The following values of shear modulus and lattice parameter a for 10 crystals with the fcc structure are calculated, not measured. The calculations used rev-vdW-DF2 as implemented in CP2K 2026.2.

```
crystal  shear modulus (GPa)   a (Å)
Hf                        48  4.4607
Au                        22  4.1249
Ti                        35  4.0837
Al                        26  4.0476
Pd                        49  3.9278
Re                       191  3.8961
Tc                       144  3.8594
Ir                       236  3.8532
Cu                        52  3.6271
Mn                       126  3.4967
```

The shear modulus is highest for Ir, at 236 GPa, and lowest for Au, at 22 GPa. As a rule, though not always, a larger lattice parameter a comes with a lower shear modulus. Re and Cu run against this trend. The lattice parameter a of Re is larger (3.8961 Å versus 3.6271 Å), while its shear modulus is higher (191 GPa versus 52 GPa).